# Band gaps in a set of crystals that contain oxygen

The following table covers 7 crystals that contain oxygen. Their band gaps are not measured values but results of LDA calculations that I carried out with GPAW. Before these calculations, I relaxed the crystal structures with PBEsol. The mean atomic mass in the table is not a result of the calculations but follows from the chemical formula.

```
crystal,band gap (eV),mean atomic mass (u)
HfTiO4 (Cmmm),1.97,48.4
TiTeO4 (Cmmm),0.80,39.9
Ba2TiSnO6 (P4mm),2.51,53.7
MgCrO4 (I4_1/amd),1.94,23.4
ZrHfTi2O8 (I-4),3.14,41.1
RbLiTa2O6 (P4/mmm),2.06,55.0
AlGa3O6 (Cm),2.65,33.2
```

In this table, the mean atomic mass and the band gap show no clear relation to each other. The band gap is largest for ZrHfTi2O8 and smallest for TiTeO4, with values of 3.14 eV and 0.80 eV.